This table covers 10 crystals of space group Immm that contain oxygen and gives band gap, density and volume per atom for each. The values come from PBE calculations run in the unnamed code.

```
crystal         band gap (eV)  density (g/cm³)  volume per atom (Å³)
Al2O3                    5.20              3.7                   9.2
Ti3SnO8                  1.71              4.8                  11.1
SiO2                     3.02              2.9                  11.5
GeSn3O8                  0.67              6.5                  11.9
BaZrO3                   0.00              5.4                  16.9
Hf2Pd2Se2Br2O3           0.00              6.3                  22.6
LaHfO                    0.00              7.3                  25.4
Na4AlO                   0.00              1.5                  25.6
Cs2O2                    1.67              4.5                  27.6
KNbO2                    0.00              2.3                  29.3
```

Sort the rows by volume per atom, and the band gap mostly falls. Compare Cs2O2 with BaZrO3. The volume per atom is 27.6 Å³ for Cs2O2 and 16.9 Å³ for BaZrO3. The band gap is 1.67 eV and 0.00 eV. So Cs2O2 has the larger volume per atom and yet the larger band gap.